Bulk modulus, elastic constant C33 and density in crystals that contain cobalt

This table gives calculated bulk modulus, elastic constant C33 and density of 9 crystals that contain cobalt. The calculations were done with MACE-MPA-0 in MACE 0.3.16. Not every crystal here is known to exist outside calculations, and this kind of calculation does not show which ones can be made.

```
crystal       structure  bulk modulus (GPa)  C33 (GPa)  density (g/cm³)
Li2Mg4CoAu         R-3m               48.09         99            4.502
CoNiSn4          P4/nmm               81.31        148            8.117
MnCo3            P4/mmm              155.87        199            8.360
NbGaCo2          P4/mmm              182.31        254            8.854
Co2Ni2PtSi10        R3m              172.01        267            5.712
MnCoNi6          P4/mmm              194.46        284            8.619
TiCo2Ni          P4/mmm              214.68        301            7.923
ScCoBC             P4mm              172.69        350            4.939
CoNi2Pd             R3m              198.91        356            9.580
```

For most crystals, the higher the elastic constant C33, the higher the bulk modulus. ScCoBC and MnCoNi6 go against this. ScCoBC has the higher elastic constant C33 (350 GPa against 284 GPa), yet its bulk modulus, 172.69 GPa, is lower than that of MnCoNi6, 194.46 GPa. CoNi2Pd and Li2Mg4CoAu mark the two ends of the range in elastic constant C33, with 356 GPa and 99 GPa.